Computed density, density of states near the Fermi level and volume per atom of crystals that contain tin

Using VASP 6.6.1 with PBE, we calculated the density, density of states near the Fermi level and volume per atom of 7 crystals that contain tin. Here are the numbers. The mean atomic mass needs no calculation of this kind, since the formula fixes it.

```
crystal     structure  density (g/cm³)  DOS within 0.2 eV of the Fermi level (states/eV per atom)  mean atomic mass (u)  volume per atom (Å³)
Cd2CuSnO4        P4mm              6.6                                                      0.150                 58.88                  14.9
Cu3Ag3SnSb       Pmm2              9.0                                                      0.228                 94.34                  17.4
Ga3Pt2Sn          R3m             10.2                                                      0.388                119.67                  19.6
Li4Cd2SnPb       R-3m              6.1                                                      0.331                 72.31                  19.6
NiAgAu2Sn4       P2/m              9.8                                                      0.391                129.42                  22.0
GeSn            I-4m2              6.7                                                      0.456                 95.67                  23.8
GeSn             C2/m              6.7                                                      0.465                 95.67                  23.8
```

Of all the crystals listed, Ga3Pt2Sn has the highest density at 10.2 g/cm³, while Li4Cd2SnPb has the lowest at 6.1 g/cm³. On the whole, the mean atomic mass goes up with the density: where the density is higher, the mean atomic mass is mostly higher too. For Cu3Ag3SnSb against GeSn (I-4m2) it works the other way: the higher density belongs to Cu3Ag3SnSb (9.0 g/cm³ against 6.7 g/cm³), but the mean atomic mass of Cu3Ag3SnSb is lower (94.34 u against 95.67 u). A volume per atom of 23.8 Å³, against 17.4 Å³ for Cu3Ag3SnSb, is what makes GeSn (I-4m2) the less dense crystal, despite its heavier atoms.